Crystals of space group P6_3/mmc and their calculated shear modulus and elastic constant C33

Calculations with r2SCAN in the unnamed plane-wave code provide the shear modulus and elastic constant C33 of the 14 crystals of space group P6_3/mmc compiled below.

```
crystal	shear modulus (GPa)	C33 (GPa)
ScZn4InO7	51	242
InCuO2	40	350
Nb3AlC2	145	353
Ti3AlC2	139	320
Hf2SN2	79	287
TaPbS2	29	180
MnAl2Si	95	264
Zr2RuN	88	389
GaInSe3	21	116
Rb3W2Cl9	9	33
NbPbS2	28	188
Zr2AlC	99	239
SrCuN	49	157
BaNbS3	12	155
```

The lowest shear modulus in the table is that of Rb3W2Cl9 (9 GPa), and the highest shear modulus is that of Nb3AlC2 (145 GPa). A higher elastic constant C33 generally goes with a higher shear modulus in this set. The tendency does not hold for InCuO2 relative to Zr2AlC: with 350 GPa against 239 GPa, InCuO2 has the higher elastic constant C33, but its shear modulus of 40 GPa is lower than that of Zr2AlC, 99 GPa. A mean shear modulus of 128 GPa is found for the 3 crystals that contain carbon, against 46 GPa for the rest. InCuO2 and Nb3AlC2 have nearly the same elastic constant C33 (350 GPa and 353 GPa), but their shear modulus differs clearly: 40 GPa against 145 GPa.